## Calculated Debye temperature and volume per atom of crystals of space group R3m

Listed below are the Debye temperature and volume per atom of 18 crystals of space group R3m. None of the values is taken from experiment: each was calculated with PET-OMat-S, with UPET used for the runs.

```
crystal     elastic Debye temperature (K)  volume per atom (Å³)
Si6SnC7                            903.84                  11.3
Al4PN3                             731.38                  12.6
Zr3HfC3N                           626.91                  12.7
ZrHf6C4N3                          522.20                  12.2
TiNbCo4                            506.01                  12.4
NaTiNCl                            452.67                  15.2
CoRu3Mo3                           401.85                  14.3
VTlC2                              320.54                  14.8
Ga6BSb4As3                         282.59                  25.6
Cu3AsSeS3                          276.39                  19.5
In7As5P2                           249.79                  28.7
GaIn6As6P                          248.13                  28.4
Th2GdFe9                           238.23                  15.6
Mg2TeS                             231.70                  28.4
ScZnAsSe                           194.08                  26.4
Zn2NiAuGe2                         191.63                  17.2
NiSnAs2                            188.27                  23.4
Cd8TeSe4S3                         185.10                  29.2
```

At one end of the range lies Cd8TeSe4S3, whose volume per atom of 29.2 Å³ is the largest in the table. At the other end lies Si6SnC7, with 11.3 Å³. As a rule, though not without exceptions, the Debye temperature is lower for those crystals whose volume per atom is larger.

If In7As5P2 is compared with Zn2NiAuGe2, the tendency is seen to be reversed. The volume per atom of In7As5P2 (28.7 Å³) is larger than that of Zn2NiAuGe2 (17.2 Å³), whereas its Debye temperature (249.79 K) is higher than that of Zn2NiAuGe2 (191.63 K). Another case of this kind is found when Ga6BSb4As3 is compared with Th2GdFe9. The larger volume per atom belongs to Ga6BSb4As3 (25.6 Å³ versus 15.6 Å³), but a Debye temperature of 282.59 K is obtained for it, which is higher than the 238.23 K of Th2GdFe9. For the 6 crystals that contain arsenic, the volume per atom averages 25.3 Å³. The remaining crystals average 16.3 Å³.